# Calculated mean nearest-neighbour distance, lattice parameter c and net spin moment per atom of crystals of the CdI2 type

The following table gives calculated values of mean nearest-neighbour distance, lattice parameter c and net spin moment per atom for 7 crystals of the CdI2 type. The calculations were carried out in Quantum ESPRESSO at the PBEsol level.

```
crystal  mean nearest-neighbour distance (Å)  c (Å)  net moment per atom (μB)
Co2Cu                                  2.412   6.11                      1.09
Co2Ni                                  2.427   6.01                      1.30
Al2Co                                  2.428   6.07                      0.14
FeCo2                                  2.443   6.08                      1.91
Ni2Pd                                  2.474   6.16                      0.56
Ni2Pt                                  2.485   6.17                      0.54
NiPt2                                  2.578   6.47                      0.47
```

As a rule, though not without exceptions, the crystals with a larger mean nearest-neighbour distance are also those with a larger lattice parameter c. One pair that departs from this trend is Al2Co and Co2Cu. Although the mean nearest-neighbour distance of Al2Co is larger (2.428 Å compared with 2.412 Å), its lattice parameter c of 6.07 Å is smaller than the 6.11 Å found for Co2Cu. Within the table, NiPt2 has the largest mean nearest-neighbour distance, at 2.578 Å, while Co2Cu has the smallest, at 2.412 Å.